Table of band gaps for crystals of space group R-3m

This table covers 6 crystals of space group R-3m. It gives their band gaps, calculated with RPBE. The program was PySCF 2.15.1. The atomic positions and cells were relaxed with PBE before this step. The mass column needs no calculation. The formula fixes it.

```
crystal  band gap (eV)  mean atomic mass (u)
GaAlN2            2.18                 31.18
SnC               0.00                 65.36
GeC               0.65                 42.32
Bi                0.00                208.98
NbW               0.00                138.37
ScAlN2            0.83                 24.99
```

The mean atomic mass and the band gap tend to move in opposite directions. A higher mean atomic mass usually comes with a smaller band gap. Compare GaAlN2 and ScAlN2. The mean atomic mass of GaAlN2 is higher: 31.18 u against 24.99 u. But its band gap is larger: 2.18 eV against 0.83 eV.